The table below lists the longitudinal speed of sound, volume per atom and elastic constant C44 I have calculated so far for 17 crystals that contain germanium, using PET-OMAD-S in UPET.

| crystal | structure | longitudinal speed of sound (km/s) | volume per atom (Å³) | C44 (GPa) |
|---|---|---|---|---|
| Si4GeCN8 | R3m | 9.6 | 8.508 | 95 |
| Si3Ge | P-3m1 | 6.8 | 20.593 | 40 |
| Si14GePb | P-42m | 6.4 | 21.121 | 53 |
| Be2GeSnP4 | I-4 | 6.2 | 18.390 | 63 |
| Nb2Si4Ge3C3 | P3m1 | 5.9 | 16.376 | 31 |
| ZnBeGeSnP4 | I-4 | 5.8 | 19.592 | 60 |
| ZnCu2GeS4 | I-42m | 5.3 | 18.166 | 47 |
| PdWGe | P-62m | 5.0 | 14.859 | 97 |
| TiTaGe2 | R-3m | 4.8 | 17.116 | 98 |
| TiPtGe | half-Heusler | 4.8 | 17.267 | 78 |
| W2Ge | I4/mmm | 4.8 | 15.147 | 85 |
| HfTiGe2 | R-3m | 4.6 | 17.984 | 91 |
| Si4Ge5Pb | I-4m2 | 4.5 | 22.996 | 18 |
| SrCuAgGe2 | I-4m2 | 4.2 | 19.478 | 43 |
| NaGe3 | Cu3Au type | 3.8 | 18.748 | 21 |
| Hf3Ge | Pm-3n | 3.7 | 19.436 | 37 |
| GeSnSe4 | I-4 | 2.3 | 28.087 | 17 |

Of the crystals in the table, GeSnSe4 has the largest volume per atom (28.087 Å³) and Si4GeCN8 the smallest volume per atom (8.508 Å³). I see a general tendency for a larger volume per atom to go with a lower elastic constant C44. The trend fails for ZnBeGeSnP4 and Nb2Si4Ge3C3. ZnBeGeSnP4 leads in volume per atom, 19.592 Å³ to 16.376 Å³, and yet its elastic constant C44 of 60 GPa is higher than the 31 GPa of Nb2Si4Ge3C3.

I should add that these calculations say nothing about whether every one of these crystals can be made. Some exist only on paper.